Phosphorus-doped crystals that contain tin: change in volume per atom and substitution energy

Calculations with PBEsol in the unnamed plane-wave code gave the change in volume per atom and substitution energy shown here. The set covers 19 phosphorus-doped crystals that contain tin.

\begin{tabular}{lrrrr}
\hline
crystal & crystal structure & defect & change in volume (\%) & substitution energy (eV) \\
\hline
Ga4SnSb2Te & I-42m & P-doped, cell of 32 atoms & -2.9 & 0.230 \\
Si3Sn2 & R-3m & P-doped, cell of 30 atoms & -2.0 & -0.400 \\
Cu2ZnSnS4 & I-42m & P-doped, cell of 32 atoms & -1.9 & 1.577 \\
Nb2FePtSn2 & I-42d & P-doped, cell of 24 atoms & -1.9 & 0.131 \\
Ba3SnO & Pm-3m & P-doped, cell of 35 atoms & -1.6 & 0.146 \\
IrSnSe & P2\_1/c & P-doped, cell of 36 atoms & -1.2 & 0.726 \\
CdCu2SnSe4 & I-42m & P-doped, cell of 32 atoms & -0.9 & 0.840 \\
ZnIn2SnAs4 & I-42m & P-doped, cell of 32 atoms & -0.7 & -0.020 \\
Si2GeSn & P3m1 & P-doped, cell of 36 atoms & -0.6 & -0.122 \\
Ge7SnC4 & Cm & P-doped, cell of 36 atoms & -0.4 & 0.828 \\
Ge3Sn & P3m1 & P-doped, cell of 36 atoms & -0.2 & 0.074 \\
SiGe2Sn & P-4m2 & P-doped, cell of 32 atoms & -0.2 & 0.278 \\
GeSn & P-3m1 & P-doped, cell of 36 atoms & -0.1 & 0.504 \\
Re3SnTe4S4 & R3m & P-doped, cell of 48 atoms & 0.0 & 0.772 \\
Ge9Sn & R3m & P-doped, cell of 30 atoms & 0.0 & 0.557 \\
Si3Ge6Sn & Cm & P-doped, cell of 30 atoms & 0.1 & 0.409 \\
NbSnS2 & P6\_3/mmc & P-doped, cell of 32 atoms & 0.3 & 1.454 \\
Sn2TeS3 & R-3m & P-doped, cell of 24 atoms & 0.9 & 1.526 \\
Si2Ge2SnC & Cm & P-doped, cell of 36 atoms & 2.8 & -2.471 \\
\hline
\end{tabular}

The substitution energy gives no useful guide to the change in volume per atom for these crystals. Mean change in volume per atom: 0.2 % for the 8 crystals that contain germanium, -1.1 % for the others.

Each defect is neutral. Its energy counts atoms as exchanged with the pure elements.